## Table of density and volume per atom for crystals that contain carbon

For 11 crystals that contain carbon I ran LDA calculations in VASP. The table shows the resulting density and volume per atom.

| crystal | structure | density (g/cm³) | volume per atom (Å³) |
|---|---|---|---|
| LuC2 | I4/mmm | 9.2 | 12.03 |
| Mo2C | rutile | 9.1 | 12.34 |
| RbCdCO3F | P-6m2 | 4.8 | 13.80 |
| TiC | WC type | 4.8 | 10.28 |
| Sc2C | P-3m1 | 3.3 | 17.02 |
| CO2 | rutile | 2.1 | 11.75 |
| NbC | rock salt | 8.0 | 10.84 |
| SiC | Cmc2_1 | 3.3 | 10.15 |
| La2C3 | I-43d | 6.5 | 16.10 |
| BaC2 | C2/c | 4.0 | 22.11 |
| Ta2C | CdI2 type | 15.4 | 13.42 |

I can't see any clear relation between the density and the volume per atom in this table. The density follows from the mean atomic mass over the volume per atom. In u and Å³, that ratio times 1.6605 is the density in g/cm³. Of all the entries, BaC2 comes out with the largest volume per atom (22.11 Å³), while the smallest volume per atom belongs to SiC (10.15 Å³).